## A table of maximum atomic spin moment and gap between filled and empty levels for point defects in crystals that contain aluminium

I calculated the maximum atomic spin moment and gap between filled and empty levels of 7 point defects in crystals that contain aluminium with r2SCAN+D3(BJ), using the unnamed code, and the values are collected below. I used structures that had been relaxed beforehand with PBEsol.

| crystal | crystal structure | defect | max. spin moment of an atom (μB) | gap between filled and empty levels (eV) |
|---|---|---|---|---|
| Al3GaO6 | Cm | close pair of N dopants, cell of 30 atoms | 0.7 | 0.89 |
| Ga3AlN4 | Cm | Ga vacancy (site 2 of 3), cell of 31 atoms | 0.6 | 0.65 |
| ScAl3O6 | Cm | Al vacancy (site 2 of 3), cell of 29 atoms | 0.6 | 0.03 |
| AlN | wurtzite | N vacancy, +1% biaxial strain in the (0001) plane, cell of 35 atoms | 0.0 | 0.00 |
| AlGa4As5 | R3m | As vacancy (site 4 of 5), cell of 39 atoms | 0.1 | 0.00 |
| ScAlN2 | Pmmm | Sc vacancy, +1.6% biaxial strain in the (100) plane, cell of 63 atoms | 0.2 | 0.00 |
| Sc3AlO6 | R3 | F interstitial, cell of 41 atoms | 0.2 | 0.00 |

Most crystals with a larger gap between filled and empty levels also have a larger maximum atomic spin moment. The largest maximum atomic spin moment I found is that of Al3GaO6 (close pair of N dopants) (0.7 μB). The smallest maximum atomic spin moment is that of the N vacancy in AlN (0.0 μB). The mean maximum atomic spin moment is 0.5 μB for the 3 crystals that contain oxygen and 0.2 μB for the remaining ones.